**Calculated maximum gap near the Fermi level and maximum shift of a host atom of oxygen vacancies**

Calculated values of maximum gap near the Fermi level and maximum shift of a host atom for 7 oxygen vacancies follow. Method: r2SCAN. Program: VASP.

```
crystal   crystal structure                                     defect  max. gap near the Fermi level (eV)  max. shift of a host atom (Å)
LaYP2O8               I-4m2  O vacancy (site 1 of 2), cell of 35 atoms                                4.17                           0.15
B3BiO6                   C2  O vacancy (site 2 of 3), cell of 29 atoms                                3.31                           0.56
LaTaO4               P2_1/c  O vacancy (site 1 of 4), cell of 23 atoms                                3.17                           0.15
ZrO2               P4_2/nmc                O vacancy, cell of 23 atoms                                2.99                           0.09
HfTi2VO8                 Pm  O vacancy (site 6 of 8), cell of 23 atoms                                2.44                           0.21
MgZn5O6                P3m1  O vacancy (site 2 of 6), cell of 35 atoms                                1.66                           0.31
Rb3CuO2              P2_1/c  O vacancy (6-fold site), cell of 23 atoms                                1.22                           0.20
```

In this table, the maximum shift of a host atom does not follow the maximum gap near the Fermi level in any clear way. The largest maximum gap near the Fermi level belongs to the O vacancy in LaYP2O8 (4.17 eV), the smallest maximum gap near the Fermi level to the O vacancy in Rb3CuO2 (1.22 eV).